Table below has 11 crystals with the antifluorite structure. Columns: lattice parameter a, maximum zone-centre phonon frequency without LO shift and elastic constant C44. All values calculated with PET-MAD-S 1.6 in UPET 0.3.1.

| crystal | a (Å) | max. phonon at Γ, no LO shift (cm⁻¹) | C44 (GPa) |
|---|---|---|---|
| In2Au | 6.5742 | 111.85 | 17.51 |
| In2Pt | 6.4076 | 132.23 | 21.30 |
| Zn2Sn | 6.3454 | 135.81 | 16.74 |
| Ga2Au | 6.0923 | 141.39 | 27.59 |
| Zn2Ge | 5.9741 | 145.88 | 31.68 |
| Zn2Si | 5.8723 | 210.52 | 31.63 |
| Al2Au | 6.0281 | 247.75 | 51.88 |
| Al2Pd | 5.9167 | 273.33 | 30.61 |
| Al2Cu | 5.7617 | 282.19 | 75.60 |
| Mg2Si | 6.3301 | 283.02 | 48.23 |
| Al2Pt | 5.9141 | 285.61 | 33.64 |

Most crystals here follow one pattern. The higher the maximum zone-centre phonon frequency without LO shift, the higher the elastic constant C44. A few break it. Compare Al2Pd and Zn2Ge. Al2Pd has the higher maximum zone-centre phonon frequency without LO shift, 273.33 cm⁻¹ against 145.88 cm⁻¹. But its elastic constant C44 is lower, 30.61 GPa against 31.68 GPa.

One element changes down a group: Zn2Si 210.52 cm⁻¹, Zn2Ge 145.88 cm⁻¹, Zn2Sn 135.81 cm⁻¹. Maximum zone-centre phonon frequency without LO shift falls at each step. Average maximum zone-centre phonon frequency without LO shift: 272.22 cm⁻¹ over the 4 crystals that contain aluminium, 165.81 cm⁻¹ over all others.